## Table of elastic constant C11, elastic constant C12, elastic constant C13 and shear modulus: crystals of space group R3

Below are elastic constant C11, elastic constant C12, elastic constant C13 and shear modulus for 15 crystals of space group R3. The values come from SevenNet-0+D3(BJ) calculations run in SevenNet 0.13.0.

```
crystal,C11 (GPa),C12 (GPa),C13 (GPa),shear modulus (GPa)
Al3InO6,373.77,156,111,101
Mg2SiGeO6,368.62,141,80,100
Mg2TiSiO6,333.16,146,89,89
ScAlGa2O6,349.07,168,124,86
Mg2HfGeO6,291.51,131,85,76
LaYAlGaO6,303.80,140,88,67
AlIn3O6,288.70,148,109,66
MgHf2ZnO6,273.55,142,101,60
LaY2ScO6,235.23,130,96,52
ZnCdSiGeO6,320.39,150,88,51
In3BiO6,232.43,137,97,47
Ru4SiGe3,214.93,118,117,41
AlIn6Sb7,60.15,36,34,12
In6BSb7,55.38,35,33,10
MgGeBr6,32.90,13,4,6
```

As a rule, where the elastic constant C11 is higher, the elastic constant C12 is higher too. Mg2SiGeO6 and AlIn3O6 go against this. Mg2SiGeO6 has the higher elastic constant C11 (368.62 GPa against 288.70 GPa), yet its elastic constant C12 is lower: 141 GPa against 148 GPa.

Likewise, Mg2HfGeO6 does not follow the rule when set against MgHf2ZnO6. Its elastic constant C11 is higher (291.51 GPa against 273.55 GPa), but its elastic constant C12 is lower (131 GPa against 142 GPa). Mean elastic constant C12: 144 GPa for the 11 crystals that contain oxygen, 50 GPa for the others. The elastic constant C12 ranges from 13 GPa for MgGeBr6 to 168 GPa for ScAlGa2O6.